This table covers 8 point defects in crystals that contain vanadium. For each crystal it gives outward shift of the neighbours and gap between filled and empty levels, as calculated with PBE in VASP.

```
crystal,crystal structure,defect,mean outward shift of neighbours (Å),gap between filled and empty levels (eV)
V2O5,Pnma,"V vacancy (5-fold site), cell of 27 atoms",-1.35,0.143
Li3VO4,Pmn2_1,"Li-on-V antisite, cell of 32 atoms",-0.29,2.266
NbVO5,Cm,"V-on-Nb antisite, cell of 28 atoms",-0.10,1.418
HfVO4,Pmn2_1,"V-on-Hf antisite, cell of 24 atoms",-0.08,0.000
VCoSi,half-Heusler,"Co-on-V antisite, cell of 24 atoms",-0.02,0.033
VSbC2,R3m,"V-on-Sb antisite, cell of 28 atoms",0.02,0.000
Ta2VO6,P4_2/mnm,"V-on-Ta antisite, cell of 36 atoms",0.03,0.000
Li2V3MnO8,R3m,"Li vacancy (6-fold site), cell of 27 atoms",0.07,0.000
```

The table shows a tendency. As the outward shift of the neighbours grows, the gap between filled and empty levels mostly falls. One exception is the Li-on-V antisite in Li3VO4. Its outward shift of the neighbours of -0.29 Å exceeds the -1.35 Å of the V vacancy in V2O5. Its gap between filled and empty levels, 2.266 eV, is nevertheless larger than the 0.143 eV of the V vacancy in V2O5.